**Films that contain lanthanum: density of states near the Fermi level and work function**

Below are the density of states near the Fermi level and work function of 11 films that contain lanthanum. We calculated them with PBEsol, using VASP. The structures were relaxed beforehand with PBE.

| crystal | crystal structure | film | DOS within 0.2 eV of the Fermi level (states/eV per atom) | work function (eV) |
|---|---|---|---|---|
| LaIrSi3(100) | I4mm | 4.3 Å | 0.66 | 4.19 |
| LaIr2Si2(100) | I4/mmm | 8.3 Å | 0.44 | 4.11 |
| LaRuSi3(100) | I4mm | 8.5 Å | 0.46 | 4.05 |
| LaCu2Ge2(100) | I4/mmm | 8.5 Å | 0.52 | 3.99 |
| LaNiSnH2(11-20) | P6_3/mmc | 8.9 Å | 0.55 | 3.98 |
| LaAl3Au(100) | I4mm | 6.6 Å | 0.60 | 3.96 |
| Ca3La2Si10(11-20) | – | 10 Å, La at the surface | 0.34 | 3.78 |
| LaAl2Ge2(11-20) | P-3m1 | 6.5 Å | 0.33 | 3.69 |
| LaPtGe(110) | I4_1md | 6.1 Å | 0.72 | 3.59 |
| LaCeAl2Si2(010) | Imm2 | 4.3 Å | 1.63 | 3.13 |
| LaSe(001) | rock salt | 15.3 Å | 0.55 | 2.62 |

There is no clear link between density of states near the Fermi level and work function in this table. The largest work function belongs to LaIrSi3(100), with 4.19 eV. The smallest work function belongs to LaSe(001), with 2.62 eV.